Computed densities of crystals that contain indium

This table holds calculated densities for 8 crystals that contain indium. The calculations used PW91 and were run in Quantum ESPRESSO. I did not calculate the mean atomic mass. It comes directly from the chemical formula.

```
crystal	structure	mean atomic mass (u)	density (g/cm³)
InAlN2	R-3m	42.45	6.593
InAlN2	P3m1	42.45	5.339
Na2LiInP2	P-4m2	38.28	3.022
Al2InAs2P	I-4m2	58.27	3.979
YSc2InN4	Pmm2	43.71	5.721
InP	wurtzite	72.90	4.575
In2O3	R-3c	55.53	7.033
BaIn2Si2	P4mm	84.63	4.343
```

The density does not follow the mean atomic mass in any clear way here. The density is highest for In2O3 (7.033 g/cm³) and lowest for Na2LiInP2 (3.022 g/cm³). For the crystals that contain phosphorus, 3 in all, the mean density comes to 3.859 g/cm³, against 5.806 g/cm³ for the remaining ones.